So far I have finished 6 crystals of two elements. The table shows their elastic constant C12, Poisson's ratio, elastic constant C11 and elastic constant C44, all calculated with r2SCAN+SOC in VASP.

```
crystal           C12 (GPa)  Poisson's ratio  C11 (GPa)  C44 (GPa)
TaAs (I4_1md)         155.7            0.269        311      96.88
Ge3As4 (P-43m)         38.2            0.239         92      42.65
TaP (I4_1md)          166.6            0.254        373     120.31
InSb (wurtzite)        33.0            0.289         77      17.75
TlCl (rock salt)        9.1            0.362         48       2.65
InN (rock salt)       135.0            0.255        300     135.64
```

In this table the ranking by elastic constant C11 and the ranking by elastic constant C12 are identical. The elastic constant C12 ranges from 9.1 GPa for TlCl to 166.6 GPa for TaP.